### The distance to the site's neighbours and change in volume per atom of point defects in crystals that contain selenium

Each of the 11 point defects in crystals that contain selenium below appears with its distance to the site's neighbours and change in volume per atom. The values come from calculations with PET-OMat-S+D3(BJ) in UPET.

| crystal | crystal structure | defect | mean distance to neighbours (Å) | change in volume (%) |
|---|---|---|---|---|
| Se | P3_221 | 5.56% P | 2.32 | −4.2 |
| SnSeS | P3m1 | N-doped, cell of 36 atoms | 2.20 | −2.5 |
| MgZnSe2 | P-4m2 | 25% Fe | 2.45 | −2.1 |
| GaIn3Te2Se2 | P3m1 | Ge-doped, cell of 32 atoms | 2.69 | −1.5 |
| InSe | R3m | Ta-doped, cell of 28 atoms | 2.58 | −1.0 |
| Sb2Te2Se | R-3m | 7.14% P, +2% biaxial strain in the (0001) plane | 2.67 | −0.9 |
| MgZn3SeS3 | R3m | Cu-doped, cell of 32 atoms | 2.31 | −0.6 |
| Hf4SeS7 | P3m1 | P-doped, cell of 36 atoms | 2.52 | 0.0 |
| Sb2TeSe2 | R3m | Cl-doped, cell of 35 atoms | 3.08 | 0.7 |
| Mo4TeSe4S3 | Cm | Sb-doped, cell of 24 atoms | 2.74 | 1.1 |
| Mo2TeSe2S | P3m1 | 25% Sb | 2.95 | 5.5 |

Crystals with a larger change in volume per atom tend to have a larger distance to the site's neighbours as well. Cu-doped MgZn3SeS3 and Ge-doped GaIn3Te2Se2 run against this trend: Cu-doped MgZn3SeS3 has the larger change in volume per atom (−0.6 % against −1.5 %), yet its distance to the site's neighbours is smaller, 2.31 Å against 2.69 Å. The distance to the site's neighbours ranges from 2.20 Å for N-doped SnSeS to 3.08 Å for Cl-doped Sb2TeSe2. A mean distance to the site's neighbours of 2.83 Å characterizes the 5 crystals that contain tellurium, while the remaining crystals average 2.40 Å.